Maximum zone-centre phonon frequency without LO shift and formation energy of crystals of four elements: calculated values

Scope: 18 crystals of four elements. Quantities: maximum zone-centre phonon frequency without LO shift and formation energy. Method: SevenNet-l3i5, run in SevenNet.

```
crystal      structure  max. phonon at Γ, no LO shift (cm⁻¹)  formation energy (eV/atom)
InBiSO2           I4mm                                 503.8                       -0.99
ZrSi3Ge2C2          Pm                                 814.9                        0.00
RuWCN           P6_3mc                                 897.3                        0.24
BaSrRu2O6        I-42m                                 546.6                       -1.72
Li2MgNb2O7      I4/mmm                                 751.2                       -2.32
BaTiAl2O6       P4/mmm                                1014.1                       -2.53
Ti2VMo2N5          R3m                                 607.5                       -0.98
YSc4Al2N7         I4mm                                 780.2                       -1.55
HfWMo2N4          P2/m                                 604.4                       -0.62
NaHf2BiO6        Fm-3m                                 878.4                       -2.53
ZnCu2SiS4       Pmn2_1                                 483.5                       -0.56
Ba2TaAlO6        Fm-3m                                 743.8                       -2.99
HfTaSnC           P3m1                                 698.4                        0.48
Sc2Ni2N3Cl3      P-6m2                                 500.4                       -0.62
ZrMoCN            P3m1                                 540.2                       -0.41
Ni7PdSiGe7          Pm                                 331.2                       -0.35
Tl2CuPb2O6      I4/mmm                                 610.6                       -0.72
BaLaSn2O6          R32                                 441.2                       -2.23
```

- No clear relation between the formation energy and the maximum zone-centre phonon frequency without LO shift is apparent in these data.
- For the 4 crystals that contain barium, the mean formation energy is -2.37 eV/atom, compared with -0.78 eV/atom for the others.
- HfTaSnC has the highest formation energy in the table, 0.48 eV/atom, and Ba2TaAlO6 the lowest, -2.99 eV/atom.